In this section we turn to 16 gallium-doped crystals, whose substitution energy and change in volume per atom were calculated with LDA using VASP 6.6.1 and are set out in the table below.

| crystal | crystal structure | defect | substitution energy (eV) | change in volume (%) |
|---|---|---|---|---|
| MgZn2S3 | P3m1 | Ga-doped, +1% biaxial strain in the (0001) plane, cell of 24 atoms | 1.5 | 0.700 |
| GeSn3O8 | Immm | Ga-doped, cell of 24 atoms | 1.5 | -1.732 |
| Al2O3 | C2/m | Ga-doped, cell of 30 atoms | 2.9 | 0.790 |
| CoNiSi4 | R-3m | Ga-doped, cell of 24 atoms | 0.5 | 0.874 |
| Si3N4 | P6_3/m | Ga-doped, cell of 28 atoms | 3.6 | 2.122 |
| InAlN2 | P3m1 | Ga-doped, cell of 36 atoms | 1.7 | 0.391 |
| Al3AsP2 | Imm2 | Ga-doped, cell of 30 atoms | 0.4 | -0.138 |
| YSc2AlN4 | P2/m | Ga-doped, cell of 32 atoms | 2.0 | 0.588 |
| GeFe2O4 | spinel | Ga-doped, cell of 28 atoms | -0.8 | 0.201 |
| SiGe5 | C2/m | Ga-doped, cell of 24 atoms | 0.2 | -0.111 |
| Al5Cu2 | P-1 | Ga-doped, cell of 35 atoms | 0.2 | 0.067 |
| AlN | wurtzite | Ga-doped, cell of 48 atoms | 1.9 | 0.351 |
| Si3Sn | R3m | Ga-doped, cell of 28 atoms | -0.3 | -2.079 |
| Ti3Hg | Cu3Au type | Ga-doped, cell of 32 atoms | -1.0 | -1.050 |
| Al4InSbAs4 | Imm2 | Ga-doped, cell of 30 atoms | 0.2 | -0.144 |
| MgZn2CdO4 | Pmm2 | Ga-doped, −3% biaxial strain in the (100) plane, cell of 32 atoms | -1.9 | -0.727 |

Of the crystals listed, Ga-doped Si3N4 has the largest change in volume per atom, 2.122 %, and Ga-doped Si3Sn the smallest, at -2.079 %. The change in volume per atom and the substitution energy tend to go together: where the change in volume per atom is larger, the substitution energy is mostly higher as well. Compare Ga-doped GeFe2O4 and Ga-doped GeSn3O8. Although the change in volume per atom of Ga-doped GeFe2O4 is larger (0.201 % against -1.732 %), its substitution energy (-0.8 eV) is lower than the 1.5 eV of Ga-doped GeSn3O8. Averaged over the 4 crystals that contain nitrogen, the change in volume per atom comes to 0.863 %, compared with -0.279 % for the remainder.

The energies of the defects, all of them neutral, are stated for atoms exchanged with the pure elements.